## Table of Fermi velocity and density of states near the Fermi level for crystals of the CsCl type

Listed below are the Fermi velocity and density of states near the Fermi level of 19 crystals of the CsCl type. The numbers come from calculations with PBE as the method and FLEUR as the code. Structural relaxation was not part of these runs. It had been done before, with r2SCAN. The mean atomic mass in the table is not a calculated result but follows directly from the formula.

```
crystal	mean Fermi velocity (×10⁵ m/s)	mean atomic mass (u)	DOS within 0.2 eV of the Fermi level (states/eV per atom)
LaHg	3.3	169.8	1.43
AgRe	5.0	147.0	0.94
AgW	3.7	145.9	1.27
TaRu	3.3	141.0	1.51
WMo	6.3	139.9	0.52
LaZn	4.0	102.1	1.07
LiAu	11.1	102.0	0.24
AgMo	3.9	101.9	1.38
NbAg	3.5	100.4	0.88
InCu	10.7	89.2	0.41
ZnAg	14.6	86.6	0.25
LaMg	3.4	81.6	1.07
CaIn	8.8	77.4	0.49
InS	10.8	73.4	0.25
SiSn	13.8	73.4	0.55
AlCo	3.2	43.0	0.41
AlNi	7.4	42.8	0.41
TiAl	2.7	37.4	1.16
NaS	5.0	27.5	0.89
```

The density of states near the Fermi level spans from 0.24 states/eV per atom for LiAu to 1.51 states/eV per atom for TaRu. As a rule, where the density of states near the Fermi level is higher, the Fermi velocity is lower. AgRe and AlCo go against this tendency: AgRe has the higher density of states near the Fermi level (0.94 states/eV per atom against 0.41 states/eV per atom), yet its Fermi velocity is higher, 5.0 ×10⁵ m/s against 3.2 ×10⁵ m/s. The 3 crystals that contain indium have a mean density of states near the Fermi level of 0.38 states/eV per atom, the others one of 0.87 states/eV per atom.